The mean nearest-neighbour distance, transverse speed of sound, lattice parameter b and entropy at 298 K of crystals of space group Cmcm that contain silicon as calculated

Below are 8 crystals of space group Cmcm that contain silicon with their mean nearest-neighbour distance, transverse speed of sound, lattice parameter b and entropy at 298 K. All values are calculated, with PET-OMAD-S in UPET.

| crystal | mean nearest-neighbour distance (Å) | transverse speed of sound (km/s) | b (Å) | entropy at 298 K (J/(K·mol of atoms)) |
|---|---|---|---|---|
| CaSi | 2.741 | 4.083 | 10.640 | 28 |
| YSi | 2.702 | 3.634 | 10.465 | 28 |
| ScSi | 2.582 | 4.503 | 9.826 | 23 |
| ZrSi2 | 2.567 | 4.327 | 14.560 | 23 |
| HfSi2 | 2.555 | 3.329 | 14.361 | 26 |
| HfSi | 2.554 | 2.788 | 9.722 | 29 |
| TiSi | 2.457 | 4.475 | 9.279 | 21 |
| Si | 2.340 | 4.476 | 10.690 | 21 |

I find that a higher entropy at 298 K usually goes with a lower transverse speed of sound here. I note ScSi and TiSi as one departure from the rule. The entropy at 298 K of ScSi (23 J/(K·mol of atoms)) is higher than that of TiSi (21 J/(K·mol of atoms)), and still its transverse speed of sound, 4.503 km/s, is higher than 4.475 km/s.